Work function and density of states near the Fermi level of films with (100) faces

Here are 8 films with (100) faces with their work function and density of states near the Fermi level. The values come from PBEsol+D3(BJ) calculations run in GPAW 26.7.0. The crystal structures were relaxed with PBEsol beforehand.

```
crystal	crystal structure	film	work function (eV)	DOS within 0.2 eV of the Fermi level (states/eV per atom)
InAgSe2(100)	P4/nmm	5.9 Å	4.8	0.590
Cu3Sn(100)	Pmmn	6.4 Å	4.7	0.363
Si3GeC2(100)	I-4m2	9.8 Å	4.5	0.130
InSb(100)	I-4m2	14.5 Å	4.3	0.457
LiLaBi2(100)	P4/nmm	9.1 Å	3.8	0.440
RbO2(100)	–	10 Å, Rb at the surface	3.8	1.961
MgGaN(100)	P4/nmm	7.9 Å	3.7	0.184
BaAl4(100)	I4/mmm	9.0 Å	3.6	0.487
```

Sorting by density of states near the Fermi level tells little about work function. The two look unrelated in this set. RbO2(100) has the highest density of states near the Fermi level in the table at 1.961 states/eV per atom, and Si3GeC2(100) the lowest at 0.130 states/eV per atom.